For 9 crystals that contain zinc I ran revPBE+D3 calculations in SIESTA 5.4.2 to get the volume per atom and band gap. The values are in the table.

| crystal | volume per atom (Å³) | band gap (eV) |
|---|---|---|
| Zn3CdTe4 (Pm) | 30.6 | 1.212 |
| Zn3HgSe4 (P-43m) | 23.7 | 0.973 |
| Zn6Te2SeS3 (P31m) | 22.6 | 1.050 |
| ZnSe (zinc blende) | 22.4 | 1.701 |
| Zn2SeS (P-4m2) | 20.8 | 1.998 |
| CaZnO2 (P3m1) | 14.9 | 1.924 |
| ZnSnO2 (P4/nmm) | 14.7 | 1.309 |
| MgZnO2 (Pmn2_1) | 12.4 | 2.004 |
| ZnF2 (Pbcn) | 11.6 | 4.245 |

The volume per atom and the band gap tend to move in opposite directions in this table, although a few rows break the pattern. Compare Zn2SeS and ZnSnO2. The volume per atom of Zn2SeS is larger (20.8 Å³ against 14.7 Å³), and still its band gap is larger (1.998 eV against 1.309 eV). The volume per atom of Zn3CdTe4, 30.6 Å³, is the largest volume per atom here, while that of ZnF2, 11.6 Å³, is the smallest volume per atom.